This table presents the elastic constant C33, volume per atom and bulk modulus of 13 crystals of three elements. The values were computed with SevenNet-l3i5 using SevenNet 0.13.0.

| crystal | C33 (GPa) | volume per atom (Å³) | bulk modulus (GPa) |
|---|---|---|---|
| Zn2PCl (P-6m2) | 71.86 | 21.364 | 52.84 |
| NaLi2F3 (I4/mmm) | 99.07 | 10.296 | 54.11 |
| SiGe2Pb (P-4m2) | 87.17 | 27.029 | 64.43 |
| EuAgO2 (R-3m) | 201.68 | 18.197 | 90.83 |
| Al6CoRu3 (P3m1) | 246.55 | 15.148 | 136.17 |
| Ga3In2N5 (R3m) | 299.29 | 13.457 | 149.41 |
| MgGeN2 (R-3m) | 375.89 | 9.795 | 178.20 |
| TaSi2C3 (P3m1) | 366.49 | 11.703 | 202.60 |
| Co12PdIr3 (P-6m2) | 380.16 | 12.171 | 210.79 |
| NbCrC (P3m1) | 342.27 | 12.286 | 211.19 |
| Co3Ni3Ru2 (P-4m2) | 318.17 | 11.442 | 236.71 |
| CoPtSi (P6_3/mmc) | 323.06 | 12.640 | 273.28 |
| Ta4VN5 (I4/m) | 558.73 | 10.543 | 328.88 |

Among the crystals in the table, Ta4VN5 has the highest bulk modulus, at 328.88 GPa, while Zn2PCl has the lowest, at 52.84 GPa. A higher elastic constant C33 is usually accompanied by a higher bulk modulus in this table. Not every crystal fits. MgGeN2 has a higher elastic constant C33 than Co3Ni3Ru2 (375.89 GPa against 318.17 GPa), but a lower bulk modulus (178.20 GPa against 236.71 GPa). The same irregularity appears in the comparison of Co12PdIr3 with CoPtSi, where Co12PdIr3 combines the higher elastic constant C33 (380.16 GPa, against 323.06 GPa) with a bulk modulus that is lower (210.79 GPa, against 273.28 GPa).